# A table of density of states near the Fermi level and formation energy for crystals that contain zirconium

Below you will find 15 crystals that contain zirconium, together with their density of states near the Fermi level and formation energy. These numbers were calculated using GPAW and LDA. The mean atomic mass is included for comparison. It follows from the formula rather than from the calculations.

```
crystal,DOS within 0.2 eV of the Fermi level (states/eV per atom),mean atomic mass (u),formation energy (eV/atom)
ZrHfGa (Ima2),0.896,113.1,-0.467
ZrPt2Si2 (I4/mmm),0.663,107.5,-0.874
Zr4ZnPt (C2/m),0.703,104.2,-0.460
Zr2HfFe (P4/mmm),1.182,104.2,-0.111
Zr3Ti3Hg2 (R32),0.709,102.3,-0.249
ZrPtSi2 (Pmn2_1),0.274,85.6,-0.783
ZrAs (wurtzite),1.725,83.1,-0.362
ZrWC2 (R-3m),0.280,74.8,-0.529
ZrHfB2 (P4/mmm),0.553,72.8,-0.400
Zr2HfC3 (I4/mmm),0.142,66.2,-0.977
ZrNi4Cu (F-43m),0.590,64.9,-0.405
Zr2TiN3 (I4/mmm),0.358,45.4,-2.133
ZrTi3Si4 (Pmmm),0.556,43.4,-0.602
ZrNbGe2O6 (P4/mmm),0.359,42.5,-2.214
Li5Zr2 (R-3m),0.697,31.0,0.375
```

The density of states near the Fermi level and the formation energy tend to rise together in this table, although not without exception. Not every pair follows this. The formation energy of ZrHfGa (−0.467 eV/atom) is lower than that of ZrHfB2 (−0.400 eV/atom), even though ZrHfGa has a higher density of states near the Fermi level, 0.896 states/eV per atom against 0.553 states/eV per atom. Of the crystals in the table, Li5Zr2 has the highest formation energy, at 0.375 eV/atom, and ZrNbGe2O6 has the lowest, at −2.214 eV/atom.